Calculated elastic constant C11 and estimated Vickers hardness for crystals that contain aluminium

Below are 8 crystals that contain aluminium. For each one, the table gives elastic constant C11 and estimated Vickers hardness. The values come from PBEsol calculations in Quantum ESPRESSO 7.5.

| crystal | C11 (GPa) | estimated Vickers hardness (GPa) |
|---|---|---|
| AlGeP (P3m1) | 152 | 7.09 |
| Al2SbAs (R3m) | 110 | 5.03 |
| AlB2SbP2 (P3m1) | 204 | 11.10 |
| AlAs (zinc blende) | 108 | 5.98 |
| AlGa2N3 (P3m1) | 374 | 16.49 |
| GaAl3As4 (P-4m2) | 133 | 6.10 |
| AlGaSbAs (R3m) | 105 | 4.97 |
| AlGa3In2N6 (P31m) | 294 | 12.90 |

The elastic constant C11 ranges from 105 GPa for AlGaSbAs to 374 GPa for AlGa2N3. Compare elastic constant C11 and estimated Vickers hardness. In most cases, the crystal with the higher elastic constant C11 also has the higher estimated Vickers hardness. Al2SbAs and AlAs are one exception. The elastic constant C11 of Al2SbAs is higher (110 GPa against 108 GPa). But its estimated Vickers hardness is lower (5.03 GPa against 5.98 GPa). Split the table in two. The 4 crystals that contain arsenic have a mean elastic constant C11 of 114 GPa. The rest have a mean of 256 GPa.